This table gives computed maximum atomic spin moments for 7 crystals that contain oxygen. The calculations used PBEsol as implemented in GPAW 26.7.0. The geometries come from an earlier relaxation with PBE. The calculations do not produce the mean atomic mass. We obtain it from the formula of each crystal.

```
crystal     structure  max. spin moment of an atom (μB)  mean atomic mass (u)
Li2MnCo3O8        R3m                             3.000                 26.69
BaCaMn2O6       Fm-3m                             2.664                 38.33
CoCO3            R-3c                             2.499                 23.79
Nb3VO8           P2/m                             1.728                 38.14
VWO4           Pmn2_1                             1.430                 49.80
Sr2CdReO6       Fm-3m                             0.674                 56.99
CaHfRu2O6         R32                             0.532                 51.67
```

Li2MnCo3O8 has the largest maximum atomic spin moment in the table, at 3.000 μB. CaHfRu2O6 has the smallest, at 0.532 μB. A larger maximum atomic spin moment usually goes with a lower mean atomic mass in this set. Li2MnCo3O8 and CoCO3 form an exception. Li2MnCo3O8 leads in maximum atomic spin moment, with 3.000 μB against 2.499 μB. Its mean atomic mass is higher nonetheless, with 26.69 u against 23.79 u.